# Mean nearest-neighbour distance and formation energy for a set of crystals that contain tellurium

The values below are calculated, not measured. They give the mean nearest-neighbour distance and formation energy of 9 crystals that contain tellurium, from PBE runs in GPAW. The calculations do not give the mean atomic mass. We obtain it from the formula.

```
crystal,mean nearest-neighbour distance (Å),formation energy (eV/atom),mean atomic mass (u)
SrZrTe3 (P6_3/mmc),3.090,-1.0266,112
SnPbTeSe (P4/mmm),3.157,-0.3720,133
NbTe4 (P4/mcc),2.895,-0.3303,121
ZnCdTe2 (R-3m),2.933,-0.2150,108
InAuTeS (R3m),2.573,-0.2067,118
CdHg5Te6 (C2),2.751,-0.1704,157
AgTe2Se (I4/mmm),2.911,-0.0332,111
CrTe (NiAs type),2.808,-0.0288,90
As2Te3 (C2/m),2.739,-0.0167,107
```

The mean nearest-neighbour distance is largest for SnPbTeSe (3.157 Å) and smallest for InAuTeS (2.573 Å). Crystals with a larger mean nearest-neighbour distance mostly have a lower formation energy. There are exceptions. InAuTeS and CrTe are a counterexample. With 2.808 Å against 2.573 Å, CrTe has the larger mean nearest-neighbour distance. But its formation energy is higher: -0.0288 eV/atom, against -0.2067 eV/atom for InAuTeS.